The table lists the calculated density and effective electron mass of 7 crystals that contain nitrogen. All values were obtained with PBE in VASP.

| crystal | structure | density (g/cm³) | electron mass (mₑ) |
|---|---|---|---|
| Sc3GaInN5 | Cm | 5.6 | 0.46 |
| ScGaN2 | Cm | 4.5 | 0.35 |
| Y2ScInN4 | Cccm | 6.0 | 0.31 |
| Al5InN6 | Pm | 4.0 | 0.26 |
| Zn2SiSnN4 | Pc | 5.7 | 0.18 |
| YAl2In3N6 | Cm | 5.5 | 0.16 |
| Zn6TeCN2 | Pmn2_1 | 4.7 | 0.13 |

Sc3GaInN5 shows the largest effective electron mass in the table, 0.46 mₑ. The smallest effective electron mass, 0.13 mₑ, belongs to Zn6TeCN2. In this set, the effective electron mass does not follow the density in any clear way. The mean effective electron mass is 0.37 mₑ among the 3 crystals that contain scandium and 0.18 mₑ among the others.